Here are 8 crystals that contain oxygen. For each one we give the minimum direct gap, elastic constant C13 and elastic constant C12, calculated with PBE in VASP 6.6.1.

| crystal | minimum direct gap (eV) | C13 (GPa) | C12 (GPa) |
|---|---|---|---|
| YScAl2O6 (P-3m1) | 4.12 | 142.48 | 122 |
| KNbO3 (R3m) | 3.36 | 43.99 | 70 |
| KHf2BiO6 (P4/mmm) | 2.77 | 94.18 | 77 |
| CdMoSnO6 (P312) | 2.11 | 58.75 | 124 |
| Ti2SnPbO6 (R-3) | 2.09 | 44.18 | 86 |
| Sr4As2O (I4/mmm) | 1.24 | 23.48 | 17 |
| YBiO4 (I4_1/amd) | 0.82 | 79.52 | 46 |
| NbCuO3 (R-3c) | 0.37 | 154.68 | 180 |

The minimum direct gap spans a range from 0.37 eV for NbCuO3 to 4.12 eV for YScAl2O6. The minimum direct gap and the elastic constant C13 do not follow each other in any clear way in this set.